Crystals that contain iron and their calculated maximum atomic spin moments

The table below gives the maximum atomic spin moments of 7 crystals that contain iron, as calculated with PBEsol in Elk 10.4.9. It should be understood that the mean atomic mass follows from the formula and is not a calculated result.

| crystal | structure | mean atomic mass (u) | max. spin moment of an atom (μB) |
|---|---|---|---|
| FeO | rock salt | 35.9 | 3.590 |
| FeP | Pnma | 43.4 | 0.576 |
| FeNi | CsCl type | 57.3 | 2.693 |
| FeNi3 | Cu3Au type | 58.0 | 2.857 |
| Fe2Mo | P6_3/mmc | 69.2 | 0.966 |
| FeW | Cmmm | 119.8 | 0.000 |
| MnFePt2 | P4/mmm | 125.2 | 3.102 |

At the upper end of the range in maximum atomic spin moment stands FeO, with 3.590 μB. At the lower end stands FeW, with 0.000 μB. For the crystals listed, knowledge of the mean atomic mass gives little indication of the maximum atomic spin moment.